Calculated elastic constant C44 and effective electron mass of crystals that contain oxygen

The following table gives calculated values of elastic constant C44 and effective electron mass for 12 crystals that contain oxygen. All values were obtained with SCAN in VASP 6.6.1.

| crystal | structure | C44 (GPa) | electron mass (mₑ) |
|---|---|---|---|
| Ba2ZrPbO6 | P4/mmm | 77.72 | 0.22 |
| ZrSnO3 | cubic perovskite | 60.74 | 0.26 |
| PbZrO3 | cubic perovskite | 67.77 | 0.28 |
| Ba2ZrSnO6 | P4/mmm | 98.84 | 0.32 |
| MgTiO3 | cubic perovskite | 81.07 | 0.34 |
| Ba2TiPbO6 | Fm-3m | 88.54 | 0.36 |
| SrZrO3 | cubic perovskite | 78.79 | 0.51 |
| YAlO3 | R32 | 80.76 | 0.55 |
| CaZrAl2O6 | P4/mmm | 155.32 | 0.63 |
| SrZrAl2O6 | P4/mmm | 163.09 | 0.64 |
| MgZrAl2O6 | P4/mmm | 94.00 | 0.71 |
| ZrAl2PbO6 | P4/mmm | 151.68 | 0.72 |

As a rule, though with some exceptions, the crystals with a higher elastic constant C44 are also those with a larger effective electron mass. Ba2ZrSnO6 departs from this trend. Its elastic constant C44 is higher than that of YAlO3 (98.84 GPa against 80.76 GPa), yet its effective electron mass is smaller (0.32 mₑ against 0.55 mₑ).